### Table of minimum direct gap, surface energy, ionisation energy and mean nearest-neighbour distance, films with (11-20) faces

Calculations with PBE in CP2K gave minimum direct gap, surface energy, ionisation energy and mean nearest-neighbour distance for 12 films with (11-20) faces. The results are listed below.

<table>
<tr><th>crystal</th><th>crystal structure</th><th>film</th><th>minimum direct gap (eV)</th><th>surface energy (J/m²)</th><th>ionisation energy (eV)</th><th>mean nearest-neighbour distance (Å)</th></tr>
<tr><td>KSn2AsBr2(11-20)</td><td>P-6m2</td><td>6.3 Å</td><td>0.342</td><td>0.3</td><td>4.5</td><td>2.98</td></tr>
<tr><td>SiGe2Pb(11-20)</td><td>P3m1</td><td>10.4 Å</td><td>0.467</td><td>0.6</td><td>4.5</td><td>2.51</td></tr>
<tr><td>SiSn2C(11-20)</td><td>P3m1</td><td>7.8 Å</td><td>0.597</td><td>0.6</td><td>4.8</td><td>2.28</td></tr>
<tr><td>Ga2AsN(11-20)</td><td>R3m</td><td>5.4 Å</td><td>0.674</td><td>0.4</td><td>4.9</td><td>2.07</td></tr>
<tr><td>SnPbSeS(11-20)</td><td>R3m</td><td>8.5 Å</td><td>1.188</td><td>0.2</td><td>4.6</td><td>2.74</td></tr>
<tr><td>AlInCdO4(11-20)</td><td>R3m</td><td>6.7 Å</td><td>1.230</td><td>0.8</td><td>6.0</td><td>1.98</td></tr>
<tr><td>TlSbTe2(11-20)</td><td>R-3m</td><td>4.5 Å</td><td>1.260</td><td>0.1</td><td>4.7</td><td>2.96</td></tr>
<tr><td>ZnSnAsP(11-20)</td><td>R3m</td><td>4.1 Å</td><td>1.334</td><td>0.4</td><td>5.5</td><td>2.45</td></tr>
<tr><td>ScCuS2(11-20)</td><td>P3m1</td><td>3.7 Å</td><td>1.741</td><td>0.4</td><td>5.4</td><td>2.31</td></tr>
<tr><td>ScAlN2(11-20)</td><td>R3m</td><td>6.6 Å</td><td>1.996</td><td>1.4</td><td>4.2</td><td>1.90</td></tr>
<tr><td>LaAgO2(11-20)</td><td>R-3m</td><td>5.8 Å</td><td>2.187</td><td>0.7</td><td>3.9</td><td>2.12</td></tr>
<tr><td>KLuF4(11-20)</td><td>R-3m</td><td>5.9 Å</td><td>5.828</td><td>0.3</td><td>7.9</td><td>2.22</td></tr>
</table>

Sorted by surface energy, the crystals show a mostly falling mean nearest-neighbour distance. A crystal with a higher surface energy usually has a smaller mean nearest-neighbour distance. Compare SiGe2Pb(11-20) and KLuF4(11-20). For SiGe2Pb(11-20), the surface energy is 0.6 J/m², for KLuF4(11-20) it is 0.3 J/m². So the surface energy of SiGe2Pb(11-20) is higher. But the mean nearest-neighbour distance of SiGe2Pb(11-20), 2.51 Å, is larger than that of KLuF4(11-20), 2.22 Å. SiSn2C(11-20) and Ga2AsN(11-20) form a further exception. SiSn2C(11-20) has the higher surface energy (0.6 J/m², with 0.4 J/m² for Ga2AsN(11-20)). Its mean nearest-neighbour distance is nevertheless larger (2.28 Å, with 2.07 Å for Ga2AsN(11-20)). KSn2AsBr2(11-20) has the largest mean nearest-neighbour distance in the table, 2.98 Å. The smallest mean nearest-neighbour distance belongs to ScAlN2(11-20), with 1.90 Å.